## Calculated formation energy and volume per atom for crystals that contain nickel

Here you will find 10 crystals that contain nickel, each with its formation energy and volume per atom as calculated in GPAW 26.7.0 at the PBE level.

```
crystal         structure  formation energy (eV/atom)  volume per atom (Å³)
CoNiSi4            P4/nmm                      -0.428                 13.09
Ni8BiSbAs6           Fmm2                      -0.220                 15.61
In2Ni              I4/mcm                      -0.127                 19.00
NiRu3Si8            Pm-3m                      -0.288                 14.80
NiRuSi       half-Heusler                       0.052                 13.99
NiAs2                Pnnm                      -0.257                 16.69
CoNi2Pt2Si4          P3m1                      -0.314                 14.38
Fe5Ni                Cmmm                       0.011                 11.79
NiIrRu2Ge2          P-4m2                      -0.032                 14.22
CoNiSi2            Pmn2_1                      -0.521                 12.04
```

Knowing the formation energy of a crystal in this table tells you little about its volume per atom. The 3 crystals that contain cobalt have a mean volume per atom of 13.17 Å³, the others one of 15.16 Å³. Of all the crystals listed, In2Ni comes out with the largest volume per atom (19.00 Å³), while Fe5Ni has the smallest (11.79 Å³).

Measured volumes are usually a bit smaller than those from PBE, so densities from PBE are usually a bit too low.